The 11 crystals that contain nitrogen in the table are listed with their formation energy and band gap. These were obtained from calculations with LDA in GPAW. The mean atomic mass requires no calculation beyond the formula.

| crystal | structure | formation energy (eV/atom) | band gap (eV) | mean atomic mass (u) |
|---|---|---|---|---|
| Ge2N2O | Cmc2_1 | -0.789 | 2.9 | 37.9 |
| AlPN2 | R3m | -0.508 | 0.3 | 21.5 |
| SiPb2N4 | Pm | 0.272 | 0.0 | 71.2 |
| Hf2NbMoN4 | P3m1 | -1.389 | 0.0 | 75.2 |
| TiMoCN | P4/mmm | -0.885 | 0.0 | 42.5 |
| Al2InP2N | P3m1 | -0.499 | 0.0 | 40.8 |
| TaMoN2 | P4/mmm | -0.917 | 0.0 | 76.2 |
| TaN | WC type | -1.571 | 0.0 | 97.5 |
| NbMoN2 | P3m1 | -0.800 | 0.0 | 54.2 |
| ZrMoN2 | P-6m2 | -1.295 | 0.0 | 53.8 |
| HfN | WC type | -1.741 | 0.0 | 96.2 |

Highest value of formation energy: SiPb2N4, 0.272 eV/atom. Lowest value: HfN, -1.741 eV/atom. A higher formation energy generally goes with a lower mean atomic mass. Compare SiPb2N4 with Ge2N2O: the formation energy is 0.272 eV/atom and -0.789 eV/atom, so SiPb2N4 has the higher formation energy. The mean atomic mass of SiPb2N4 (71.2 u) is nevertheless higher than that of Ge2N2O (37.9 u).